Comparing films that contain potassium by band gap, mean nearest-neighbour distance and ionisation energy

For 14 films that contain potassium we calculated the band gap, mean nearest-neighbour distance and ionisation energy with PBEsol in VASP, and the results are in the table below.

| crystal | crystal structure | film | band gap (eV) | mean nearest-neighbour distance (Å) | ionisation energy (eV) |
|---|---|---|---|---|---|
| CsKCl2(110) | – | 9 Å, Cs at the surface | 3.99 | 3.0990 | 4.86 |
| Cs2RbKS6(010) | Cm | 7.6 Å | 1.67 | 2.5371 | 4.38 |
| K2PtC2(11-20) | – | 10 Å, K at the surface | 0.59 | 2.0227 | 2.34 |
| KCuS2(100) | Cmcm | 8.1 Å | 0.32 | 2.3990 | 4.72 |
| K3Sb(110) | Fm-3m | 8.9 Å | 0.16 | 3.4700 | 2.84 |
| KCdSb(100) | P4/nmm | 9.6 Å | 0.43 | 3.0637 | 3.21 |
| K2MgCl4(100) | I4/mmm | 4.9 Å | 4.75 | 2.6165 | 6.50 |
| KSbF6(001) | Fm-3m | 13.6 Å | 5.26 | 1.9925 | 9.57 |
| KLiZnS2(100) | I-4m2 | 5.9 Å | 1.41 | 2.4388 | 4.53 |
| KI(001) | rock salt | 17.5 Å | 3.94 | 3.4867 | 5.71 |
| K3SbS4(001) | I-43m | 19.2 Å | 2.09 | 2.6484 | 5.80 |
| K2S3(100) | Cmc2_1 | 14.3 Å | 1.34 | 2.4960 | 4.75 |
| K2BrCl(11-20) | R-3m | 4.5 Å | 4.34 | 2.9966 | 5.88 |
| KBrF6(11-20) | R-3 | 7.6 Å | 3.88 | 1.9847 | 8.61 |

The largest band gap in the table belongs to KSbF6(001) (5.26 eV), the smallest band gap to K3Sb(110) (0.16 eV). There is a rough trend that the band gap is larger where the ionisation energy is higher. The trend breaks for KCuS2(100) and Cs2RbKS6(010). KCuS2(100) has an ionisation energy of 4.72 eV and Cs2RbKS6(010) one of 4.38 eV, yet the band gap is 0.32 eV for KCuS2(100) and 1.67 eV for Cs2RbKS6(010), so smaller for KCuS2(100). K3SbS4(001) and CsKCl2(110) are a further case. With an ionisation energy of 5.80 eV against 4.86 eV, K3SbS4(001) has the higher ionisation energy, and still its band gap is smaller: 2.09 eV for K3SbS4(001), 3.99 eV for CsKCl2(110).